## Calculated formation energy, effective hole mass and minimum optical phonon frequency of crystals that contain oxygen

The table below lists the calculated formation energy, effective hole mass and minimum optical phonon frequency of 9 crystals that contain oxygen. All values were obtained with PBE+D3(BJ) in VASP 6.6.1.

<table>
<tr><th>crystal</th><th>formation energy (eV/atom)</th><th>hole mass (mₑ)</th><th>min. optical phonon at Γ (cm⁻¹)</th></tr>
<tr><td>BaZrI2O2 (P4mm)</td><td>−2.47</td><td>0.7</td><td>−48</td></tr>
<tr><td>TiHgCl2O2 (Pmm2)</td><td>−1.62</td><td>0.8</td><td>−118</td></tr>
<tr><td>LiNbSe2O7 (Cmcm)</td><td>−1.61</td><td>1.1</td><td>−127</td></tr>
<tr><td>LaBiTe2O (P4/nmm)</td><td>−1.58</td><td>0.7</td><td>21</td></tr>
<tr><td>ZnSn5O6 (Pm)</td><td>−1.30</td><td>0.9</td><td>50</td></tr>
<tr><td>NbAuSe2O7 (Cmcm)</td><td>−1.18</td><td>2.2</td><td>−153</td></tr>
<tr><td>LiIO4 (I4_1/a)</td><td>−0.77</td><td>3.2</td><td>61</td></tr>
<tr><td>PtO2 (CdI2 type)</td><td>−0.46</td><td>2.7</td><td>499</td></tr>
<tr><td>LiSe2ClO2 (Imm2)</td><td>0.22</td><td>1.1</td><td>−59</td></tr>
</table>

- Of all the entries, LiSe2ClO2 reaches the highest formation energy, 0.22 eV/atom, whereas BaZrI2O2 shows the lowest, −2.47 eV/atom.
- The formation energy and the effective hole mass largely move together, so a higher formation energy mostly comes with a larger effective hole mass.
- An exception is LiSe2ClO2: its formation energy is higher than that of LiIO4 (0.22 eV/atom against −0.77 eV/atom), yet its effective hole mass is smaller (1.1 mₑ against 3.2 mₑ).
- The 3 crystals that contain lithium have a mean formation energy of −0.72 eV/atom, while the others average −1.44 eV/atom.

A negative entry among the phonon frequencies listed here denotes an imaginary frequency, and its presence shows that the crystal is not stable in the given structure.